Calculations with rigid-ion Morse in LAMMPS were carried out for 10 crystals of three elements, and the resulting longitudinal speeds of sound are collected in the table. The column with the mean atomic mass is derived from the formula, not from the calculated results.

```
crystal	structure	mean atomic mass (u)	longitudinal speed of sound (km/s)
SiSn3O8	P2	42.68	7.32
Zr2GeO6	C222	39.01	5.97
SnSiO4	C2	35.13	4.86
BaSiO3	Amm2	42.68	5.46
ZnSiO3	R32	28.29	7.78
Mg3CoO4	Pm	24.48	6.81
Ba4SrO5	I4/m	71.69	4.13
ZnNi3O4	R-3m	38.18	7.07
Si3GeO8	Cmmm	23.74	10.40
ScAlO3	cubic perovskite	23.99	9.12
```

The highest longitudinal speed of sound in the table is found for Si3GeO8 (10.40 km/s), and the lowest longitudinal speed of sound for Ba4SrO5 (4.13 km/s). Where a crystal has a higher longitudinal speed of sound than another, its mean atomic mass is in most cases lower. A counterexample is given by SiSn3O8 and SnSiO4. Although SiSn3O8 has the higher longitudinal speed of sound (7.32 km/s against 4.86 km/s), a higher mean atomic mass is obtained for it (42.68 u against 35.13 u).